This table collects calculated mean nearest-neighbour distance, density and formation energy for 10 crystals of space group I-42m. The calculations used r2SCAN and were carried out in the unnamed plane-wave code. The mean atomic mass is computed from the formula and is not an output of the calculations.

| crystal | mean nearest-neighbour distance (Å) | mean atomic mass (u) | density (g/cm³) | formation energy (eV/atom) |
|---|---|---|---|---|
| Ga4Sn3Pb | 2.831 | 105.3 | 7.349 | 0.17 |
| AlGaIn2Te4 | 2.830 | 104.6 | 5.581 | -0.41 |
| Cu2HgSnSe4 | 2.473 | 95.3 | 6.410 | -0.33 |
| Cu2ZnSnSe4 | 2.439 | 78.4 | 5.633 | -0.47 |
| CdAg2SiSe4 | 2.430 | 84.0 | 5.425 | -0.44 |
| MgCu2SiSe4 | 2.366 | 61.9 | 4.689 | -0.64 |
| BeCd3S4 | 2.288 | 59.3 | 4.467 | -0.90 |
| Cr3P | 2.282 | 46.7 | 6.909 | -0.14 |
| Hf3NbO8 | 2.032 | 63.0 | 9.491 | -3.44 |
| ZrTi3O8 | 1.894 | 30.2 | 4.891 | -3.35 |

Ga4Sn3Pb shows the highest formation energy in the table (0.17 eV/atom). The lowest formation energy belongs to Hf3NbO8 (-3.44 eV/atom). The mean nearest-neighbour distance mostly increases along with the formation energy, with some exceptions. Cr3P is an exception to this: its formation energy is higher than that of Cu2ZnSnSe4 (-0.14 eV/atom against -0.47 eV/atom), yet its mean nearest-neighbour distance is smaller (2.282 Å against 2.439 Å). The 3 crystals that contain tin have a mean formation energy of -0.21 eV/atom, against -1.33 eV/atom for the others. The calculations say nothing about whether all of these crystals can be made, and some of them exist only on paper.